## Computed mean nearest-neighbour distance and net spin moment per atom for a set of crystals of space group R-3m

The table lists the mean nearest-neighbour distance and net spin moment per atom of 10 crystals of space group R-3m, calculated with PBEsol in VASP.

\begin{tabular}{lrr}
\hline
crystal & mean nearest-neighbour distance (Å) & net moment per atom (μB) \\
\hline
Hf2VMn4W & 2.582 & 0.04 \\
CaNi4O8 & 1.922 & 0.14 \\
Na2Ni3SbO8 & 1.996 & 0.21 \\
CoNiRu2 & 2.542 & 0.23 \\
K3NaCrCl6 & 2.675 & 0.36 \\
CrFeRh4Ge2 & 2.552 & 0.96 \\
FeCoNi6 & 2.391 & 0.99 \\
NdOF & 2.372 & 1.00 \\
MnFe3 & 2.389 & 1.79 \\
Cr2SeO & 2.318 & 1.87 \\
\hline
\end{tabular}

The mean nearest-neighbour distance ranges from 1.922 Å for CaNi4O8 to 2.675 Å for K3NaCrCl6. Sorting by net spin moment per atom does not bring the values of mean nearest-neighbour distance into any recognizable order.